We report surface energy, mean nearest-neighbour distance, net spin moment per atom and density of states near the Fermi level of 9 films that contain cobalt, all computed with LDA using VASP.

| crystal | crystal structure | film | surface energy (J/m²) | mean nearest-neighbour distance (Å) | net moment per atom (μB) | DOS within 0.2 eV of the Fermi level (states/eV per atom) |
|---|---|---|---|---|---|---|
| FeCo(110) | CsCl type | 3.9 Å | 2.745 | 2.30 | 2.1 | 0.85 |
| Co3Pd4(100) | C2/m | 15.7 Å | 2.180 | 2.49 | 1.0 | 1.16 |
| CoAg(11-20) | WC type | 9.2 Å | 1.320 | 2.42 | 0.8 | 1.23 |
| CoRh(100) | Pmmn | 9.1 Å | 3.070 | 2.44 | 0.9 | 1.73 |
| Co3Cu2(001) | Immm | 6.1 Å | 3.279 | 2.33 | 1.0 | 1.42 |
| Fe2CoNi(110) | P4/mmm | 6.0 Å | 2.500 | 2.35 | 1.9 | 1.04 |
| In2CoNi(110) | P4/mmm | 4.3 Å | 1.335 | 2.60 | 0.2 | 1.22 |
| CoPd(10-10) | P-3m1 | 4.5 Å | 2.121 | 2.41 | 1.1 | 1.28 |
| MnCo2Si(110) | Heusler | 3.9 Å | 2.583 | 2.33 | 1.0 | 0.99 |

The net spin moment per atom ranges from 0.2 μB for In2CoNi(110) to 2.1 μB for FeCo(110). Crystals with a larger net spin moment per atom mostly have a smaller mean nearest-neighbour distance. Co3Pd4(100) and CoAg(11-20) run against this trend. The net spin moment per atom of Co3Pd4(100) is larger (1.0 μB against 0.8 μB), but its mean nearest-neighbour distance is larger (2.49 Å against 2.42 Å). CoPd(10-10) and Co3Cu2(001) also deviate, since CoPd(10-10) has the larger net spin moment per atom (1.1 μB vs. 1.0 μB) but the larger mean nearest-neighbour distance (2.41 Å vs. 2.33 Å).